# Films with (111) faces that contain platinum: surface energy and mean nearest-neighbour distance

The surface energy and mean nearest-neighbour distance shown for these 9 films with (111) faces that contain platinum come from MEAM calculations run in LAMMPS.

| crystal | crystal structure | film | surface energy (J/m²) | mean nearest-neighbour distance (Å) |
|---|---|---|---|---|
| Pt(111) | fcc | 16.0 Å | 1.71 | 2.77 |
| Fe3Pt(111) | Cu3Au type | 4.3 Å | 2.31 | 2.53 |
| Ni3Pt(111) | Cu3Au type | 10.6 Å | 1.61 | 2.54 |
| CoPt3(111) | Cu3Au type | 6.6 Å | 1.87 | 2.70 |
| NiPt3(111) | Cu3Au type | 9.0 Å | 1.68 | 2.67 |
| Cu3Pt(111) | Cu3Au type | 6.4 Å | 1.39 | 2.58 |
| VPt3(111) | Cu3Au type | 13.6 Å | 2.05 | 2.69 |
| FePt3(111) | Cu3Au type | 4.5 Å | 2.10 | 2.66 |
| TiPt3(111) | Cu3Au type | 4.5 Å | 2.21 | 2.76 |

The mean nearest-neighbour distance and the surface energy vary here without a clear connection.